We calculate the mean nearest-neighbour distance and surface energy of 12 films that contain oxygen with MACE-MPA-0, using MACE, and collect the results in the table below.

```
crystal           crystal structure    film  mean nearest-neighbour distance (Å)  surface energy (J/m²)
HgAs2O6(11-20)                P-31m   5.0 Å                                1.817                  0.377
ZnMoO4(001)                    P2/c   9.7 Å                                1.840                  0.537
ZrGeO4(010)                  P2_1/c   7.0 Å                                1.865                  0.904
AlGaCu2O4(10-10)              P-3m1   7.6 Å                                1.880                  0.764
AlInCu2O4(11-20)              P-3m1   7.7 Å                                1.892                  0.707
MgO(110)                zinc blende   6.5 Å                                1.928                  1.394
TaAgO3(11-20)                  R-3c  11.0 Å                                1.999                  0.608
LiInO(110)                   P4/mmm   4.3 Å                                2.079                  0.668
CaTiTeO2(11-20)                P3m1   5.5 Å                                2.115                  0.282
Na2BiSbO4(100)                   C2   8.8 Å                                2.132                  0.459
Sc2O3(0001)                   P-3m1   5.5 Å                                2.139                  0.555
Ca2SnO4(100)                   Pbam  14.3 Å                                2.158                  1.540
```

The mean nearest-neighbour distance is largest for Ca2SnO4(100), at 2.158 Å, and smallest for HgAs2O6(11-20), at 1.817 Å. Knowing the mean nearest-neighbour distance of a crystal here tells you little about its surface energy.